# Results for crystals of space group C2/m: formation energy and mean nearest-neighbour distance

This table gives computed formation energy and mean nearest-neighbour distance for 18 crystals of space group C2/m. The calculations used PBE as implemented in VASP.

```
crystal      formation energy (eV/atom)  mean nearest-neighbour distance (Å)
LaMg2NbO6                       -2.7997                                2.025
Mg2HfSn2O8                      -2.3069                                2.047
HfTi3N4                         -1.7284                                2.123
ZrW2N3                          -0.4462                                2.148
ZrTiN2                          -1.7016                                2.173
LaLuO3                          -3.4902                                2.255
ZrHf5C2N4                       -1.5485                                2.267
Pt4SiGe                         -0.3779                                2.455
Ge5Sn                            0.0277                                2.521
TiNb3Se8                        -0.7411                                2.553
Mg4ZnS5                         -1.2368                                2.587
Ti2SiGe                         -0.4965                                2.618
MgZn2Cd2Se5                     -0.5740                                2.693
PdPtTe4                         -0.3618                                2.723
Cu3Au4PdSn4                     -0.1580                                2.729
LaYRu4Sb4                       -0.4370                                2.746
LaY3Al8                         -0.5222                                2.936
Sb4Te5Se                        -0.1538                                3.030
```

- Among these crystals, the mean nearest-neighbour distance is largest for Sb4Te5Se (3.030 Å). It is smallest for LaMg2NbO6 (2.025 Å).
- Crystals with a larger mean nearest-neighbour distance tend to have a higher formation energy. The trend is not strict.
- LaY3Al8 and Ge5Sn form an exception. LaY3Al8 leads in mean nearest-neighbour distance, with 2.936 Å against 2.521 Å. Its formation energy is lower nonetheless, with -0.5222 eV/atom against 0.0277 eV/atom.
- LaLuO3 and ZrHf5C2N4 nearly match in mean nearest-neighbour distance (2.255 Å against 2.267 Å). In formation energy they differ clearly (-3.4902 eV/atom against -1.5485 eV/atom).